## Calculated minimum direct gaps for crystals of space group P3m1 that contain sulfur

The table below lists the minimum direct gaps of 8 crystals of space group P3m1 that contain sulfur, which I calculated with r2SCAN in the unnamed code. All structures used here had already been relaxed with PBE. The column with the mean atomic mass comes from the formula alone.

```
crystal     minimum direct gap (eV)  mean atomic mass (u)
Cd3TeS2                         0.3                  88.2
CdHgS2                          0.5                  94.3
Zn3TeS2                         0.7                  64.6
Cd4SeS3                         1.2                  78.1
Zn3CdSe2S2                      1.2                  66.3
Mg3TeS2                         1.9                  44.1
MgZn3Se2S2                      2.0                  55.3
Zn3CdS4                         2.0                  54.6
```

Crystals with a higher mean atomic mass tend to have a smaller minimum direct gap, though not in every case. Not every crystal fits. Compared with Zn3TeS2, Cd4SeS3 has a higher mean atomic mass (78.1 u versus 64.6 u) but a larger minimum direct gap (1.2 eV versus 0.7 eV).